# Substitution energy, density of states near the Fermi level and change in volume per atom of point defects in crystals that contain tungsten

The substitution energy, density of states near the Fermi level and change in volume per atom tabulated here were calculated for 17 point defects in crystals that contain tungsten. The calculations used PBEsol and were run in the unnamed plane-wave code.

```
crystal     crystal structure                                                             defect  substitution energy (eV)  DOS within 0.4 eV of the Fermi level (states/eV per atom)  change in volume (%)
W2MoSi5Ge                  Cm                                         Al-doped, cell of 36 atoms                     −0.50                                                      0.164                 −0.08
W2C                     P-31m                                         Mo-doped, cell of 27 atoms                     −0.21                                                      0.550                 −0.03
Ir3W                 P6_3/mmc                                         Ru-doped, cell of 24 atoms                     −0.03                                                      0.519                 −0.21
WMoN2                    P3m1                                          S-doped, cell of 32 atoms                      1.90                                                      0.410                  2.71
NbWMo                    P3m1                                         Pb-doped, cell of 27 atoms                      2.74                                                      0.569                  1.06
WSiC2                     R3m                                         Al-doped, cell of 28 atoms                      0.17                                                      0.375                  1.15
Ta2NbAl12W               Pmmm                                         Zn-doped, cell of 32 atoms                     −0.08                                                      0.190                 −0.33
VWN2                     Imm2                                         Ni-doped, cell of 32 atoms                      2.61                                                      0.415                  0.10
W                       Pm-3n                                         Mn-doped, cell of 32 atoms                      0.18                                                      0.492                 −1.00
Nb2WCN2                  Amm2                                         Bi-doped, cell of 30 atoms                      6.63                                                      0.178                  2.65
NbW2Mo2C5                P3m1                                         Ti-doped, cell of 40 atoms                      0.44                                                      0.383                  0.04
Ta15W                   Pm-3m                                         Zr-doped, cell of 32 atoms                      0.38                                                      1.240                  0.64
W2Mo3Si3                 Ibam                                         Bi-doped, cell of 32 atoms                      5.64                                                      0.615                  3.08
W2B                    I4/mcm                                         Mo-doped, cell of 24 atoms                     −0.12                                                      0.549                 −0.10
MgW                      Cmmm  Ag-doped, −1% biaxial strain in the (010) plane, cell of 36 atoms                     −0.06                                                      0.579                 −0.26
TiAl6W                 P4/mmm                                         Mo-doped, cell of 32 atoms                     −0.64                                                      0.365                 −0.01
WC                    WC type                                          F-doped, cell of 36 atoms                      1.39                                                      0.193                  0.84
```

Of the crystals listed, Bi-doped W2Mo3Si3 has the largest change in volume per atom, at 3.08 %, and Mn-doped W the smallest change in volume per atom, at −1.00 %. On balance, a higher substitution energy goes with a larger change in volume per atom in this set. Mn-doped W and Mo-doped TiAl6W illustrate an exception: the substitution energy of Mn-doped W (0.18 eV) is higher than that of Mo-doped TiAl6W (−0.64 eV), but the change in volume per atom of Mn-doped W (−1.00 %) is smaller than that of Mo-doped TiAl6W (−0.01 %). Another exception is found in Ni-doped VWN2 and Al-doped WSiC2. Although Ni-doped VWN2 has the higher substitution energy, at 2.61 eV compared with 0.17 eV, its change in volume per atom is smaller, being 0.10 % against 1.15 % for Al-doped WSiC2. Splitting the table, the 3 entries that contain nitrogen average 1.82 % in change in volume per atom, compared with 0.34 % for the others.